### Formation energy and band gap for a set of crystals of space group R3m that contain arsenic

For 13 crystals of space group R3m that contain arsenic, the table gives formation energy and band gap. The values come from r2SCAN calculations run in GPAW.

```
crystal     formation energy (eV/atom)  band gap (eV)
In2SbAs                          -0.30           0.00
InBBiAs                           0.21           0.00
ZnGeAs2                          -0.17           0.00
InBSbAs                           0.11           0.31
NaAsIN                            0.06           0.46
GaBAs2                           -0.05           0.59
AlGa3SbAs3                       -0.41           0.70
KGeAsO                           -0.42           0.92
Al3GaSbAs3                       -0.48           0.99
AlInAs2                          -0.49           1.06
Cs4ZnAsP                         -0.56           1.09
K4ZnAsP                          -0.56           1.22
NaAsNCl                          -0.37           1.34
```

For the 3 entries that contain boron, the mean formation energy comes to 0.09 eV/atom, while the rest come to -0.37 eV/atom. Crystals with a larger band gap mostly have a lower formation energy. NaAsIN and In2SbAs go against this: NaAsIN has the larger band gap of the two (0.46 eV against 0.00 eV), yet its formation energy is higher, 0.06 eV/atom against -0.30 eV/atom. Likewise, NaAsNCl has a larger band gap than Al3GaSbAs3, 1.34 eV compared with 0.99 eV, while its formation energy is higher, with -0.37 eV/atom for NaAsNCl and -0.48 eV/atom for Al3GaSbAs3.